Nitrogen vacancies in crystals that contain nitrogen: gap between filled and empty levels and maximum atomic spin moment

This table gives calculated values of the gap between filled and empty levels and maximum atomic spin moment for 16 nitrogen vacancies in crystals that contain nitrogen. All calculations were carried out with HSE06@PBE in GPAW 26.7.0. Before these calculations, all structures were relaxed using PBEsol.

```
crystal     crystal structure                                               defect  gap between filled and empty levels (eV)  max. spin moment of an atom (μB)
MgZnSi2N4                P2_1            N vacancy (site 4 of 4), cell of 31 atoms                                     1.234                              0.14
LiNO3                    R-3c                          N vacancy, cell of 39 atoms                                     3.243                              0.27
AlB3N4                   Amm2            N vacancy (next to 4 B), cell of 47 atoms                                     0.784                              0.10
Na2LiN3O6                Imm2            N vacancy (2-fold site), cell of 23 atoms                                     2.659                              0.31
CsCN                     Amm2                          N vacancy, cell of 35 atoms                                     3.784                              0.76
Li12WMoN8               P-4m2  N vacancy (next to 6 Li and 1 Mo), cell of 43 atoms                                     0.817                              0.34
Si2N2O                 Cmc2_1                          N vacancy, cell of 29 atoms                                     1.671                              0.18
AlBN2                    P3m1            N vacancy (1-fold site), cell of 35 atoms                                     1.498                              0.11
AlB5N6                     R3            N vacancy (site 1 of 4), cell of 47 atoms                                     1.207                              0.14
SiGeN2O                  P2_1  N vacancy (next to 1 Ge and 2 Si), cell of 29 atoms                                     1.330                              0.14
SrSiN2                 P2_1/c            N vacancy (3-fold site), cell of 31 atoms                                     0.903                              0.06
Si5GeN8                   I-4  N vacancy (next to 1 Ge and 2 Si), cell of 27 atoms                                     1.028                              0.17
ZnCdC4S4N4                I-4                          N vacancy, cell of 27 atoms                                     1.906                              0.22
GaAl3N4                    Pm            N vacancy (site 1 of 4), cell of 31 atoms                                     0.804                              0.14
Al2GaN3                Cmc2_1            N vacancy (site 2 of 3), cell of 47 atoms                                     0.950                              0.13
AlN                         –                   N vacancy, sheet, cell of 31 atoms                                     0.697                              0.04
```

Of the crystals in the table, the N vacancy in CsCN has the largest maximum atomic spin moment (0.76 μB) and the N vacancy in AlN the smallest maximum atomic spin moment (0.04 μB). There is a general tendency for the gap between filled and empty levels to rise with the maximum atomic spin moment: a larger maximum atomic spin moment mostly goes with a larger gap between filled and empty levels.

The trend does not hold everywhere. Compare the N vacancy in Li12WMoN8 and the N vacancy in AlBN2, with a maximum atomic spin moment of 0.34 μB and 0.11 μB respectively. Although the N vacancy in Li12WMoN8 has the larger maximum atomic spin moment, its gap between filled and empty levels of 0.817 eV is smaller than the 1.498 eV found for the N vacancy in AlBN2. Of the crystals in the table, 6 contain aluminium. Their mean maximum atomic spin moment is 0.11 μB, whereas that of the rest is 0.26 μB.